Calculated band gap, ionisation energy and electron affinity of films with (110) faces

The table lists 8 films with (110) faces with their band gap, ionisation energy and electron affinity. All values were calculated with r2SCAN+rVV10 in VASP 6.6.1. We did not relax the structures again. They had been relaxed with PBEsol before.

\begin{tabular}{lrrrrr}
\hline
crystal & crystal structure & film & band gap (eV) & ionisation energy (eV) & electron affinity (eV) \\
\hline
HfSiO4(110) & I4\_1/amd & 11.6 Å & 5.12 & 8.291 & 3.171 \\
RbH(110) & rock salt & 8.4 Å & 2.72 & 3.311 & 0.595 \\
BeTe(110) & – & 12 Å, Te at the surface & 2.00 & 5.480 & 3.485 \\
InAs(110) & – & 9 Å, As at the surface & 1.16 & 5.164 & 4.001 \\
BaPbTe2(110) & – & 10 Å, Pb at the surface & 0.99 & 5.516 & 4.523 \\
AlSb(110) & – & 13 Å, Sb at the surface & 0.83 & 5.084 & 4.259 \\
SnPbTe2(110) & – & 10 Å, Sn at the surface & 0.29 & 4.060 & 3.768 \\
ReMoTe2S2(110) & Imm2 & 10.0 Å & 0.20 & 4.775 & 4.572 \\
\hline
\end{tabular}

The electron affinity is largest for ReMoTe2S2(110) (4.572 eV) and smallest for RbH(110) (0.595 eV). In most cases, a crystal with a larger electron affinity has a smaller band gap. This is a tendency, not a law. Compare BaPbTe2(110) and SnPbTe2(110): electron affinity 4.523 eV and 3.768 eV, band gap 0.99 eV and 0.29 eV. Here the crystal with the larger electron affinity has the larger band gap, against the trend.